Here are calculated values for 15 crystals that contain rhodium, covering volume per atom and Fermi velocity, obtained with r2SCAN using GPAW.

| crystal | structure | volume per atom (Å³) | mean Fermi velocity (×10⁵ m/s) |
|---|---|---|---|
| Al2CoRh | Heusler | 12.418 | 4.0 |
| Al2RhRu | P4/mmm | 13.317 | 6.5 |
| LiZn2Rh | Heusler | 13.341 | 9.1 |
| FeRh | CsCl type | 13.553 | 3.2 |
| RhRu | R-3m | 13.743 | 6.3 |
| MnRh | CsCl type | 14.040 | 4.0 |
| TiAlRh2 | P4/mmm | 14.238 | 3.4 |
| RhGe | CsCl type | 14.289 | 3.7 |
| NbRh3 | Cu3Au type | 14.602 | 5.5 |
| Rh2IrSn | I4/mmm | 15.361 | 2.3 |
| Rh2As | antifluorite | 15.573 | 7.9 |
| YRh | CsCl type | 20.023 | 5.2 |
| RhTe | NiAs type | 20.058 | 5.5 |
| RhGe | zinc blende | 20.220 | 8.9 |
| RhTe | zinc blende | 25.165 | 6.7 |

Looking at the volume per atom, the extremes are RhTe (zinc blende) at 25.165 Å³ and Al2CoRh at 12.418 Å³. In this table the Fermi velocity and the volume per atom show no clear relation to each other. Splitting the table, the 3 crystals that contain aluminium come to a mean volume per atom of 13.324 Å³, and the others to 16.664 Å³.